For 7 crystals that contain aluminium we calculated the estimated Vickers hardness, formation energy and Debye temperature with PBEsol, using VASP, and the results are collected in the table below.

| crystal | structure | estimated Vickers hardness (GPa) | formation energy (eV/atom) | elastic Debye temperature (K) |
|---|---|---|---|---|
| AlIn3Sb2As2 | C2 | 3.80 | -0.158 | 232.9 |
| AlIn5As3N3 | P3m1 | 4.75 | 0.032 | 282.5 |
| Al2SbAs | R3m | 4.97 | -0.234 | 320.8 |
| Al2In2SbP3 | Amm2 | 4.99 | -0.255 | 320.5 |
| Al2SbP | Pmm2 | 5.40 | -0.285 | 364.5 |
| AlGaIn3P5 | Imm2 | 5.68 | -0.299 | 345.5 |
| Al2AsP | P2_1/m | 5.76 | -0.219 | 421.6 |

The estimated Vickers hardness and the Debye temperature broadly rise together: a higher estimated Vickers hardness usually comes with a higher Debye temperature. A counterexample is Al2In2SbP3, whose estimated Vickers hardness (4.99 GPa) is higher than that of Al2SbAs (4.97 GPa) but whose Debye temperature (320.5 K) is lower than the value for Al2SbAs (320.8 K). The mean estimated Vickers hardness is 5.46 GPa among the 4 crystals that contain phosphorus and 4.51 GPa among those that do not. At one end of the range sits Al2AsP, whose estimated Vickers hardness is 5.76 GPa, and at the other end sits AlIn3Sb2As2, with 3.80 GPa.